# Calculated minimum direct gaps of crystals that contain lead

The following table reports calculated minimum direct gaps for 9 crystals that contain lead, obtained with optB86b-vdW in VASP 6.6.1. Structural relaxation had been carried out separately with PBE before the properties were computed. Unlike the other columns, the mean atomic mass does not result from the calculations and is obtained from the formula alone.

```json
[
  {"crystal": "CaTi2PbO6 (P4/mmm)", "minimum direct gap (eV)": 2.0, "mean atomic mass (u)": 43.90},
  {"crystal": "SrTi2PbO6 (Pmm2)", "minimum direct gap (eV)": 2.9, "mean atomic mass (u)": 48.65},
  {"crystal": "HfZn2PbO6 (R3)", "minimum direct gap (eV)": 1.5, "mean atomic mass (u)": 61.24},
  {"crystal": "ZrTiPb2O6 (P4/mmm)", "minimum direct gap (eV)": 2.3, "mean atomic mass (u)": 64.95},
  {"crystal": "Pb2BrClF2 (P4mm)", "minimum direct gap (eV)": 3.0, "mean atomic mass (u)": 94.62},
  {"crystal": "MgPb2SeS2 (Imm2)", "minimum direct gap (eV)": 1.1, "mean atomic mass (u)": 96.97},
  {"crystal": "Au2PbS3 (Cc)", "minimum direct gap (eV)": 0.3, "mean atomic mass (u)": 116.22},
  {"crystal": "ZnCdPb6Se8 (P2/m)", "minimum direct gap (eV)": 0.5, "mean atomic mass (u)": 128.30},
  {"crystal": "Pb4Te2SeS (Pmm2)", "minimum direct gap (eV)": 0.5, "mean atomic mass (u)": 149.38}
]
```

The largest minimum direct gap in the table belongs to Pb2BrClF2 (3.0 eV) and the smallest minimum direct gap to Au2PbS3 (0.3 eV). For the majority of entries, a crystal whose minimum direct gap is larger than that of another has a lower mean atomic mass. This trend is not without exceptions. Pb2BrClF2 has a larger minimum direct gap than CaTi2PbO6 (3.0 eV against 2.0 eV), yet its mean atomic mass is higher (94.62 u against 43.90 u). A mean minimum direct gap of 0.6 eV is found for the 3 crystals that contain sulfur, and one of 2.0 eV for all others. Calculations of this kind do not show whether all of these crystals can be made, and some of them exist only on paper.